### A table of minimum direct gaps for crystals that contain antimony

For 8 crystals that contain antimony, the table gives the minimum direct gaps. These are calculated values, obtained with B3PW91 in PySCF 2.15.1. All calculations start from structures relaxed with PBE. Note that the mean atomic mass comes from the formula alone, not from the calculations.

| crystal | mean atomic mass (u) | minimum direct gap (eV) |
|---|---|---|
| Tl3SbTe3 (R3m) | 160 | 1.5 |
| Tl3SbS3 (R3m) | 119 | 2.6 |
| InSbSe2 (P3m1) | 99 | 1.9 |
| GaAlSb2 (P3m1) | 85 | 0.9 |
| Al2GaSb2As (P3m1) | 74 | 1.1 |
| Al3SbAs2 (P3m1) | 59 | 1.7 |
| Al2SbP (P-4m2) | 52 | 1.7 |
| Al4SbAsP2 (P-42m) | 46 | 1.7 |

Sorting the crystals by minimum direct gap does not put them in any recognizable order of mean atomic mass.